The following entries cover 9 crystals that contain titanium. Their degrees of spin polarisation near the Fermi level are calculated values, obtained with revPBE in SIESTA. The crystal structures had previously been relaxed with PBE. Unlike the other columns, the mean atomic mass comes from the formula rather than from the calculations.

| crystal | degree of spin polarisation (%) | mean atomic mass (u) |
|---|---|---|
| Ti2FeSnC (P4/mmm) | 4 | 56 |
| TiRuO4 (Cmmm) | 37 | 35 |
| La2TiFeO6 (P4/mmm) | 45 | 48 |
| TiNbO4 (Imm2) | 64 | 34 |
| Sr2TiRuO6 (I4/m) | 74 | 42 |
| TiNbO4 (I-4m2) | 78 | 34 |
| CsTiBr3 (P6_3/mmc) | 81 | 84 |
| TiTaO4 (I-4m2) | 90 | 49 |
| TiVO4 (Cmmm) | 100 | 27 |

At one end of the range stands TiVO4, with a degree of spin polarisation near the Fermi level of 100 %. At the other stands Ti2FeSnC, with 4 %. The degree of spin polarisation near the Fermi level and the mean atomic mass show no clear relation in this table.